The change in volume per atom and distance to the site's neighbours given below for 9 point defects in crystals that contain germanium come from calculations with rVV10 in the unnamed plane-wave code.

| crystal | crystal structure | defect | change in volume (%) | mean distance to neighbours (Å) |
|---|---|---|---|---|
| GeSe | Pnma | 25% Nb | −2.865 | 2.581 |
| GeS | Pnma | 25% Si | −6.543 | 2.671 |
| GeSb2Te2Se2 | R3m | 25% As | −1.399 | 2.793 |
| ScGe2SbTe5 | P3m1 | Bi-doped, cell of 36 atoms | −0.090 | 3.064 |
| Ge2Sb2Te5 | P-3m1 | Ga-doped, cell of 36 atoms | −0.451 | 3.079 |
| GeSb2Te2S2 | R3m | 25% Cl | −1.623 | 3.117 |
| GaGe2SbTe4Se | P3m1 | Sn-doped, cell of 36 atoms | −0.214 | 3.146 |
| Ge3I5Br | P3m1 | 8.33% In | 0.681 | 3.152 |
| Sc2Ge2Te5 | P-3m1 | Sn-doped, cell of 36 atoms | 0.838 | 3.157 |

Across the table, the change in volume per atom ranges from −6.543 % for GeS with 25% Si to 0.838 % for Sn-doped Sc2Ge2Te5. On the whole, crystals with a larger distance to the site's neighbours also tend to have a larger change in volume per atom, although the trend is not without exceptions. GeSb2Te2S2 with 25% Cl and Bi-doped ScGe2SbTe5 go against this tendency: with a distance to the site's neighbours of 3.117 Å, GeSb2Te2S2 with 25% Cl exceeds Bi-doped ScGe2SbTe5 (3.064 Å) in this respect, yet its change in volume per atom, −1.623 %, is smaller than that of Bi-doped ScGe2SbTe5, −0.090 %.